## Results for crystals with the cubic Laves structure: lattice parameter a, Young's modulus and elastic constant C12

The table lists the lattice parameter a, Young's modulus and elastic constant C12 of 9 crystals with the cubic Laves structure, which we calculate with PET-OMat-S in UPET 0.3.1.

```
crystal   a (Å)  Young's modulus (GPa)  C12 (GPa)
NbMo2    7.4584                  97.90        191
NaBi2    9.4049                  13.34         31
TaCo2    6.7175                 292.56        149
SrAl2    8.2836                 102.95         22
LaAl2    8.1532                 113.54         24
HfMo2    7.5672                 164.13        162
CsBi2    9.8342                  35.46         20
CaGa2    7.9914                  85.52         18
HfFe2    6.9458                 166.20         77
```

The Young's modulus and the lattice parameter a tend to run in opposite directions: where the Young's modulus is higher, the lattice parameter a is usually smaller. A case that does not fit is the comparison of SrAl2 (Young's modulus 102.95 GPa, lattice parameter an 8.2836 Å) with CaGa2 (Young's modulus 85.52 GPa, lattice parameter a 7.9914 Å), where the higher Young's modulus is accompanied by a larger lattice parameter a. The Young's modulus spans from 13.34 GPa for NaBi2 to 292.56 GPa for TaCo2.